### Point defects in crystals that contain zinc: calculated maximum gap near the Fermi level and change in volume per atom

For this exercise we take 19 point defects in crystals that contain zinc and tabulate their maximum gap near the Fermi level and change in volume per atom, values that were calculated with r2SCAN using the unnamed plane-wave code.

```json
[
  {"crystal": "ZnCd3HgSe5", "crystal structure": "Cm", "defect": "Br-doped, cell of 40 atoms", "max. gap near the Fermi level (eV)": 0.69, "change in volume (%)": 1.72},
  {"crystal": "ZnF2", "crystal structure": "Pbcn", "defect": "12.5% Cu", "max. gap near the Fermi level (eV)": 1.73, "change in volume (%)": -0.15},
  {"crystal": "ZnTe", "crystal structure": "wurtzite", "defect": "Hg-doped, cell of 36 atoms", "max. gap near the Fermi level (eV)": 1.64, "change in volume (%)": 1.22},
  {"crystal": "ZnAg2SnS4", "crystal structure": "I-42m", "defect": "Se-doped, cell of 32 atoms", "max. gap near the Fermi level (eV)": 0.60, "change in volume (%)": 0.87},
  {"crystal": "Mg2Zn3O5", "crystal structure": "Imm2", "defect": "In-doped, cell of 30 atoms", "max. gap near the Fermi level (eV)": 1.58, "change in volume (%)": 2.89},
  {"crystal": "ZnWO4", "crystal structure": "P2/c", "defect": "6.25% N", "max. gap near the Fermi level (eV)": 1.36, "change in volume (%)": 0.70},
  {"crystal": "ZnHg2Te3", "crystal structure": "C2", "defect": "Cd-doped, cell of 24 atoms", "max. gap near the Fermi level (eV)": 0.77, "change in volume (%)": -1.52},
  {"crystal": "ZnS", "crystal structure": "zinc blende", "defect": "6.25% Co", "max. gap near the Fermi level (eV)": 1.93, "change in volume (%)": -0.33},
  {"crystal": "ZnCu2SiS4", "crystal structure": "Pmn2_1", "defect": "Ge-doped, cell of 32 atoms", "max. gap near the Fermi level (eV)": 1.44, "change in volume (%)": 0.88},
  {"crystal": "ZnSnO3", "crystal structure": "R-3", "defect": "7.14% Ta", "max. gap near the Fermi level (eV)": 2.25, "change in volume (%)": 0.57},
  {"crystal": "MgZn5O6", "crystal structure": "Cm", "defect": "Al-doped, cell of 36 atoms", "max. gap near the Fermi level (eV)": 1.63, "change in volume (%)": 0.01},
  {"crystal": "ZnAg2GeSe4", "crystal structure": "I-4", "defect": "Sn-doped, cell of 40 atoms", "max. gap near the Fermi level (eV)": 0.63, "change in volume (%)": 1.22},
  {"crystal": "Zn5Be2Se3S4", "crystal structure": "R3m", "defect": "Sb-doped, cell of 42 atoms", "max. gap near the Fermi level (eV)": 1.55, "change in volume (%)": 1.13},
  {"crystal": "ZnO", "crystal structure": "zinc blende", "defect": "Sn-doped, cell of 32 atoms", "max. gap near the Fermi level (eV)": 1.17, "change in volume (%)": 3.03},
  {"crystal": "Zn3SeS2", "crystal structure": "P3m1", "defect": "Cl-doped, cell of 48 atoms", "max. gap near the Fermi level (eV)": 2.04, "change in volume (%)": 0.80},
  {"crystal": "ZnSb", "crystal structure": "Pbca", "defect": "Sn-doped, cell of 32 atoms", "max. gap near the Fermi level (eV)": 0.24, "change in volume (%)": -0.12},
  {"crystal": "ZnCdO2", "crystal structure": "Pmn2_1", "defect": "12.5% In", "max. gap near the Fermi level (eV)": 0.48, "change in volume (%)": -0.07},
  {"crystal": "Cu2ZnSnSe4", "crystal structure": "I-4", "defect": "25% Cd", "max. gap near the Fermi level (eV)": 0.42, "change in volume (%)": 5.91},
  {"crystal": "Zn2CdSe3", "crystal structure": "P6_3mc", "defect": "Li-doped, cell of 36 atoms", "max. gap near the Fermi level (eV)": 1.44, "change in volume (%)": -0.02}
]
```

The change in volume per atom is largest for Cu2ZnSnSe4 with 25% Cd, at 5.91 %, and smallest for Cd-doped ZnHg2Te3, at -1.52 %. No clear connection between the change in volume per atom and the maximum gap near the Fermi level can be read from these values.